This table gives calculated maximum atomic spin moment and band gap for 10 crystals that contain oxygen. The method is HSE06, and the calculations were done in VASP. The crystal structures were relaxed beforehand with PBEsol. The mean atomic mass is not a calculated result. It follows from the chemical formula.

| crystal | structure | max. spin moment of an atom (μB) | band gap (eV) | mean atomic mass (u) |
|---|---|---|---|---|
| BaRu2PbO6 | P4/nbm | 1.361 | 0.00 | 64 |
| RbRe2O6 | Fd-3m | 1.330 | 0.00 | 62 |
| Ba2CoWO6 | Fm-3m | 2.725 | 0.00 | 61 |
| Ba2TaFeO6 | Fm-3m | 4.230 | 2.72 | 61 |
| CrW2S6O3 | Cmmm | 3.117 | 0.00 | 55 |
| LaFeSb2O6 | R3 | 4.184 | 2.56 | 53 |
| Ti2NbVO8 | Pmmm | 1.506 | 0.00 | 31 |
| InFeH2O4 | Amm2 | 4.186 | 3.46 | 30 |
| Ca2TiMnO6 | Fm-3m | 2.807 | 2.75 | 28 |
| LiMnPO4 | R-3 | 4.578 | 5.07 | 22 |

LiMnPO4 has the largest maximum atomic spin moment in the table, 4.578 μB. The smallest maximum atomic spin moment belongs to RbRe2O6, at 1.330 μB. Where the maximum atomic spin moment is larger, the band gap is mostly larger too. Not every crystal fits. LaFeSb2O6 has the larger maximum atomic spin moment (4.184 μB, against 2.807 μB for Ca2TiMnO6) but the smaller band gap (2.56 eV, against 2.75 eV). The mean maximum atomic spin moment is 4.200 μB for the 3 crystals that contain iron and 2.489 μB for all others.